The data set covers 10 crystals that contain hafnium. For each crystal it gives electron–phonon coupling constant, density of states near the Fermi level and basal-plane phonon-limited resistivity at 300 K, calculated with PBEsol using the unnamed code.

| crystal | structure | electron–phonon coupling λ | DOS within 0.2 eV of the Fermi level (states/eV per atom) | basal-plane phonon-limited resistivity at 300 K (μΩ cm) |
|---|---|---|---|---|
| HfTiC2 | P4/nmm | 0.2 | 0.15 | 21.8 |
| Hf3TiN4 | P4/mmm | 0.9 | 0.35 | 18.3 |
| Zr2HfTiN4 | P4/mmm | 0.8 | 0.38 | 17.0 |
| Hf2InC | P6_3/mmc | 0.2 | 0.24 | 8.7 |
| HfNbB2 | R-3m | 0.3 | 0.37 | 8.0 |
| HfTi3N4 | P-6m2 | 0.4 | 0.32 | 30.0 |
| Hf2TaN3 | P-6m2 | 0.6 | 0.57 | 29.2 |
| HfCd3 | I4/mmm | 0.7 | 0.69 | 34.5 |
| HfSi2 | P6_422 | 0.4 | 0.35 | 14.8 |
| Hf2CN | R3m | 0.3 | 0.32 | 16.2 |

Where the density of states near the Fermi level is higher, the electron–phonon coupling constant is usually larger too. Hf2TaN3 and Hf3TiN4 are one exception to this. The density of states near the Fermi level of Hf2TaN3 is higher (0.57 states/eV per atom against 0.35 states/eV per atom). Its electron–phonon coupling constant is smaller (0.6 against 0.9). A further case runs against the tendency. For HfNbB2, the density of states near the Fermi level is 0.37 states/eV per atom, and for HfTi3N4 it is 0.32 states/eV per atom. The electron–phonon coupling constant of HfNbB2 is smaller, at 0.3 compared to 0.4 for HfTi3N4.